Table of net spin moment per atom and band gap on the k-point mesh for crystals that contain nickel

The table lists the net spin moment per atom and band gap on the k-point mesh of 7 crystals that contain nickel, calculated with r2SCAN in VASP. The geometries used here come from an earlier relaxation with PBE+U. Gaps under 0.1 eV are given as zero. No calculation is needed for the mean atomic mass, which follows from the formula.

```
crystal      structure  mean atomic mass (u)  net moment per atom (μB)  gap on the k-point mesh (eV)
Rb2Zn3NiF10        P-1                 38.48                      0.12                          2.78
RbNiSO4           P2_1                 34.32                      0.14                          1.34
Cs4Ni2O5          C2/c                 66.27                      0.00                          1.32
K4NiCuF8        P4/mmm                 30.76                      0.21                          0.22
NiRh2F8         P2_1/c                 37.86                      0.18                          0.17
NiAg4O3           C2/c                 67.27                      0.00                          0.00
LaNiO3            R-3c                 49.12                      0.20                          0.00
```

Sorting by mean atomic mass shows a tendency: a higher mean atomic mass is usually paired with a smaller net spin moment per atom. Compare LaNiO3 and RbNiSO4. The mean atomic mass is 49.12 u for LaNiO3 and 34.32 u for RbNiSO4, and the net spin moment per atom is 0.20 μB for LaNiO3 and 0.14 μB for RbNiSO4. The crystal with the higher mean atomic mass thus has the larger net spin moment per atom, against the tendency. For the 4 crystals that contain oxygen, the mean net spin moment per atom is 0.09 μB, compared with 0.17 μB for the others.